## Aluminium-doped crystals and their density of states near the Fermi level and distance to the site's neighbours

For each of 9 aluminium-doped crystals, the density of states near the Fermi level and distance to the site's neighbours were calculated using rVV10 as implemented in the unnamed code, and the results are collected in the following table.

| crystal | crystal structure | defect | DOS within 0.4 eV of the Fermi level (states/eV per atom) | mean distance to neighbours (Å) |
|---|---|---|---|---|
| Sb2AsS2 | C2/m | Al-doped, cell of 30 atoms | 0.11 | 2.606 |
| CuSn3O4 | P4mm | Al-doped, cell of 32 atoms | 0.15 | 1.841 |
| ZrSe3 | P2_1/m | Al-doped, cell of 32 atoms | 0.20 | 2.397 |
| Ge3Bi2Te6 | Cm | Al-doped, cell of 33 atoms | 0.23 | 2.796 |
| TiPt2SnSe8 | P3m1 | Al-doped, cell of 48 atoms | 0.33 | 2.615 |
| InGe2SbTe5 | P3m1 | Al-doped, cell of 36 atoms | 0.33 | 2.776 |
| HgSnTeSe | Pm | Al-doped, −1.6% biaxial strain in the (100) plane, cell of 32 atoms | 0.34 | 2.888 |
| Ta2W2TeS7 | P3m1 | Al-doped, cell of 48 atoms | 0.45 | 2.709 |
| TiTe2 | CdI2 type | Al-doped, cell of 27 atoms | 0.53 | 2.812 |

On the whole, the density of states near the Fermi level tends to be higher where the distance to the site's neighbours is larger. A comparison of Al-doped Ge3Bi2Te6 and Al-doped Ta2W2TeS7 runs against this tendency. Al-doped Ge3Bi2Te6 has the larger distance to the site's neighbours of the two (2.796 Å against 2.709 Å), while its density of states near the Fermi level (0.23 states/eV per atom) is lower than that of Al-doped Ta2W2TeS7 (0.45 states/eV per atom). Al-doped InGe2SbTe5 (2.776 Å) and Al-doped TiTe2 (2.812 Å) differ little in distance to the site's neighbours. Their densities of states near the Fermi level, 0.33 states/eV per atom and 0.53 states/eV per atom, are however clearly distinct. Al-doped TiTe2 shows the highest density of states near the Fermi level of all entries, 0.53 states/eV per atom. At the other end of the range lies Al-doped Sb2AsS2, with 0.11 states/eV per atom.